The mean nearest-neighbour distance and minimum direct gap of films that contain boron compared

The table below lists the mean nearest-neighbour distance and minimum direct gap of 9 films that contain boron, all calculated with PBE in GPAW 26.7.0.

| crystal | crystal structure | film | mean nearest-neighbour distance (Å) | minimum direct gap (eV) |
|---|---|---|---|---|
| Al2In2BP5(010) | Cm | 3.8 Å | 2.19 | 1.886 |
| BN(10-10) | wurtzite | 11.1 Å | 1.51 | 4.659 |
| AlInBAs3(11-20) | P3m1 | 5.9 Å | 2.28 | 0.503 |
| GaBAs2(11-20) | P3m1 | 7.4 Å | 2.20 | 1.184 |
| BP(10-10) | wurtzite | 11.1 Å | 1.92 | 1.514 |
| Al3BP4(010) | Cm | 9.3 Å | 2.16 | 1.575 |
| AlBAs2(11-20) | R3m | 9.2 Å | 2.17 | 0.866 |
| In2BAs3(11-20) | P3m1 | 6.1 Å | 2.32 | 0.470 |
| B2SbAs(11-20) | P3m1 | 3.6 Å | 2.03 | 1.044 |

There is a general tendency for the minimum direct gap to be smaller in crystals whose mean nearest-neighbour distance is larger, even if not every pair follows it. A case that runs against it is Al2In2BP5(010), whose mean nearest-neighbour distance of 2.19 Å exceeds the 2.03 Å of B2SbAs(11-20), while its minimum direct gap of 1.886 eV is larger than the value for B2SbAs(11-20), 1.044 eV.